Given: the elastic constant C12, formation energy and elastic constant C11 of 21 crystals that contain calcium, as calculated with MACE-MPA-0 in MACE 0.3.16.

```
crystal               structure  C12 (GPa)  formation energy (eV/atom)  C11 (GPa)
SrCaZr2O6                 Fm-3m         78                      -3.287     322.20
Ba3CaAs2O                P4/mmm         16                      -1.320      40.91
CaYMg4                    F-43m         22                      -0.080      62.61
CaHf2PbO6                P4/mmm         93                      -3.051     332.85
CaHfO3         cubic perovskite         81                      -3.406     350.50
Ba3CaRu2S9                P-3m1         49                      -1.002      81.16
Ca2SnPbO6                P4/mmm        116                      -1.911     225.91
Ca2InAuO4                P4/mmm        159                      -1.747     216.15
CaZrSO2                  P4/mmm         70                      -2.640     267.32
CaCuSe2                  P4/mmm         56                      -0.919     104.67
CaPt6PbO8                  Pm-3        151                      -0.918     254.08
BaCaSn2O6                 Fm-3m         80                      -2.269     268.45
K2Ca2SbAs                  P4mm         10                      -0.828      46.90
RbCaInP2                  P-4m2         18                      -0.536      33.21
Ca4AlGa3Si4H4              P3m1         47                      -0.419     130.15
SrCa2BiP                 P4/mmm         26                      -0.905      62.02
Ca4BiSbO                   I4mm         26                      -1.608      89.80
CaPbSb4O12                P-31m         96                      -1.852     220.78
CaGeBP                   P4/nmm         72                      -0.320      85.87
CaAlCd                    P-62m         18                      -0.248      69.58
Ca2AlAgTe4                I-42m         30                      -0.858      43.89
```

Of these, CaYMg4 has the highest formation energy (-0.080 eV/atom) and CaHfO3 the lowest formation energy (-3.406 eV/atom). As a tendency, the elastic constant C11 is lower where the formation energy is higher. Compare Ca4AlGa3Si4H4 and Ba3CaAs2O: Ca4AlGa3Si4H4 has the higher formation energy (-0.419 eV/atom, -1.320 eV/atom), but the higher elastic constant C11 (130.15 GPa, 40.91 GPa). The formation energy of CaPt6PbO8, -0.918 eV/atom, is close to that of SrCa2BiP, -0.905 eV/atom. The elastic constant C11 is not: 254.08 GPa for CaPt6PbO8, 62.02 GPa for SrCa2BiP. Averaged over the 11 crystals that contain oxygen, the formation energy is -2.183 eV/atom, against -0.612 eV/atom for the others. These results say nothing about whether each crystal can be made. Some exist only on paper.